For 6 crystals of space group R-3m that contain fluorine, the band gaps were obtained from LDA calculations carried out with FLEUR MaX-R8.1, and the results are collected in the following table. The underlying structures are those obtained from an earlier relaxation with PBE. The mean atomic mass given in the table is derived from the composition rather than from the calculations.

```
crystal    mean atomic mass (u)  band gap (eV)
BaSrF4                     50.2           6.16
BaGeF6                     40.5           5.32
BaPbCl2F2                  75.6           3.50
BaPbI2F2                  106.1           2.36
ScAgF4                     38.1           2.20
ScAuF4                     53.0           0.37
```

Of all the entries, BaSrF4 shows the largest band gap (6.16 eV) and ScAuF4 the smallest (0.37 eV). Within this set, the mean atomic mass does not follow the band gap in any recognizable way.